The band gaps of crystals that contain germanium

We calculated the band gaps of 10 crystals that contain germanium. The calculations used TPSS and were run in VASP 6.6.1. The crystal structures were relaxed beforehand with another method, PBEsol. The mean atomic mass comes from the formula, not from the calculations.

| crystal | mean atomic mass (u) | band gap (eV) |
|---|---|---|
| Ta3GeSnC3 (R3m) | 96 | 0.000 |
| ZrHfSiGe (Pmmm) | 93 | 0.000 |
| Si5Ge4Pb3C4 (Pm) | 69 | 0.000 |
| ZrFe6Ge6 (P6/mmm) | 66 | 0.000 |
| Si4Ge5Sn (I-4m2) | 59 | 0.233 |
| CrAl2FeGe2 (P-4m2) | 51 | 0.000 |
| ZrHfSiGeO8 (I-4m2) | 42 | 4.858 |
| Ge3N4 (P6_3/m) | 39 | 2.188 |
| Si14GeSn (Cm) | 37 | 0.174 |
| Si3GeO8 (P3) | 24 | 4.991 |

The mean atomic mass and the band gap tend to move in opposite directions. A higher mean atomic mass usually comes with a smaller band gap. ZrHfSiGeO8 and Si14GeSn break the tendency. With 42 u, ZrHfSiGeO8 has a higher mean atomic mass than Si14GeSn, which has 37 u. Yet the band gap of ZrHfSiGeO8, 4.858 eV, is larger than that of Si14GeSn, 0.174 eV.

Calculations of this kind do not tell us whether each crystal can be made. Some of them exist only on paper.